**Substitution energy, change in volume per atom and distance to the site's neighbours of point defects in crystals that contain carbon**

The table gives calculated values for 13 point defects in crystals that contain carbon. It shows the substitution energy, change in volume per atom and distance to the site's neighbours. We used PET-MAD-S 1.6 in UPET 0.3.1 for all of them.

| crystal | crystal structure | defect | substitution energy (eV) | change in volume (%) | mean distance to neighbours (Å) |
|---|---|---|---|---|---|
| TiAl3C3 | P6_3/mmc | As-doped, cell of 42 atoms | 0.84 | 2.9 | 2.401 |
| Si4SnC5 | I-4m2 | P-doped, cell of 50 atoms | 0.72 | 2.1 | 2.175 |
| Ti3CN2 | P-3m1 | Hf-doped, cell of 24 atoms | 0.12 | 2.0 | 2.171 |
| Si5Ge2C | Pmm2 | Sn-doped, cell of 32 atoms | 0.10 | 1.5 | 2.410 |
| Ti8C5 | R-3m | B-doped, cell of 26 atoms | 1.25 | 1.2 | 2.218 |
| ZrSiC2 | P6_3mc | Bi-doped, cell of 32 atoms | 4.48 | 0.8 | 2.193 |
| Ti3AlC | Pm-3m | Sn-doped, cell of 35 atoms | -0.34 | 0.6 | 3.002 |
| HfTa3C4 | Pm-3m | B-doped, cell of 32 atoms | 0.32 | 0.5 | 2.254 |
| HfNbC2 | P4/mmm | Zr-doped, cell of 32 atoms | 0.24 | 0.3 | 2.288 |
| Si2GeC | P3m1 | Ga-doped, cell of 36 atoms | 0.12 | -0.2 | 1.979 |
| TiMoC | P3m1 | N-doped, cell of 27 atoms | -1.19 | -0.4 | 2.107 |
| WSi2C3 | P3m1 | N-doped, cell of 48 atoms | -1.46 | -0.5 | 1.908 |
| Hf2TiC3 | I4/mmm | N-doped, cell of 30 atoms | -2.38 | -0.5 | 2.292 |

Of all the crystals, Bi-doped ZrSiC2 has the highest substitution energy (4.48 eV). N-doped Hf2TiC3 has the lowest substitution energy (-2.38 eV). The change in volume per atom and the substitution energy tend to rise together. A crystal with a larger change in volume per atom usually has a higher substitution energy too. Sn-doped Si5Ge2C and B-doped HfTa3C4 go against this trend. The change in volume per atom of Sn-doped Si5Ge2C is larger (1.5 % against 0.5 %). But its substitution energy is lower (0.10 eV against 0.32 eV). All defects here are neutral. The energies assume that atoms are exchanged with the pure elements.